## Calculated bulk modulus and elastic constant C44 for crystals that contain lead

Below are the bulk modulus and elastic constant C44 of 6 crystals that contain lead. All values were calculated with PET-MAD-S 1.6 using UPET 0.3.1.

| crystal | structure | bulk modulus (GPa) | C44 (GPa) |
|---|---|---|---|
| Si2PbN4 | R3m | 163 | 86.8 |
| Li2WPbO6 | P4/m | 135 | 33.4 |
| Ag4PbP10 | R3m | 59 | 22.3 |
| GeSn2Pb | R3m | 42 | 15.2 |
| Pb4TeSe3 | R3m | 21 | 13.1 |
| Cs2CdPbI6 | Fm-3m | 18 | 5.9 |

The highest bulk modulus in the table belongs to Si2PbN4 (163 GPa), the lowest to Cs2CdPbI6 (18 GPa). Sorting the crystals by elastic constant C44 gives exactly the same order as sorting them by bulk modulus.